This file holds minimum direct gaps for 6 crystals that contain cadmium. The values come from evGW0@r2SCAN calculations run in VASP. Before these calculations, all structures had been relaxed with HSE06. The mean atomic mass is given by the formula of each crystal. It is not a result of the calculations.

| crystal | structure | minimum direct gap (eV) | mean atomic mass (u) |
|---|---|---|---|
| NaCdF3 | cubic perovskite | 8.45 | 38.5 |
| KCdF3 | cubic perovskite | 8.75 | 41.7 |
| RbCdF3 | cubic perovskite | 8.57 | 51.0 |
| CsCdF3 | cubic perovskite | 8.10 | 60.5 |
| Mg2ZnCdTe4 | Cm | 2.80 | 92.1 |
| CdSe | zinc blende | 1.64 | 95.7 |

Sorting by minimum direct gap roughly reverses the order by mean atomic mass. Crystals with a larger minimum direct gap mostly have a lower mean atomic mass. The trend does not hold for KCdF3 and NaCdF3. Minimum direct gap: 8.75 eV for KCdF3, 8.45 eV for NaCdF3. Mean atomic mass: 41.7 u for KCdF3, 38.5 u for NaCdF3. So KCdF3 has the larger minimum direct gap, but its mean atomic mass is higher. Down the group, the minimum direct gap shows no steady trend: NaCdF3 8.45 eV, KCdF3 8.75 eV, RbCdF3 8.57 eV, CsCdF3 8.10 eV. The minimum direct gap is largest for KCdF3 and smallest for CdSe. The values are 8.75 eV and 1.64 eV.